**Calculated bulk modulus, mean nearest-neighbour distance and formation energy for crystals that contain indium**

The bulk modulus, mean nearest-neighbour distance and formation energy shown here were obtained from PBE+D3 calculations in CP2K for 8 crystals that contain indium.

```
crystal	bulk modulus (GPa)	mean nearest-neighbour distance (Å)	formation energy (eV/atom)
GaInS3 (R3c)	76	2.418	-0.665
GaInAs2 (P-4m2)	57	2.543	-0.293
In3As2P (Imm2)	55	2.605	-0.252
AlInBiAs (Pmm2)	47	2.635	-0.102
GaInTeSe (R3m)	25	2.652	-0.408
In4SbAs2P (P-42m)	50	2.654	-0.198
InSe (R3m)	27	2.675	-0.554
In4SbAs3 (P-43m)	48	2.703	-0.206
```

The bulk modulus ranged from 25 GPa for GaInTeSe to 76 GPa for GaInS3. Crystals with a higher bulk modulus tended to have a smaller mean nearest-neighbour distance. This did not hold for In4SbAs3 and GaInTeSe. The bulk modulus of In4SbAs3 was higher, 48 GPa against 25 GPa, yet its mean nearest-neighbour distance was larger, 2.703 Å against 2.652 Å.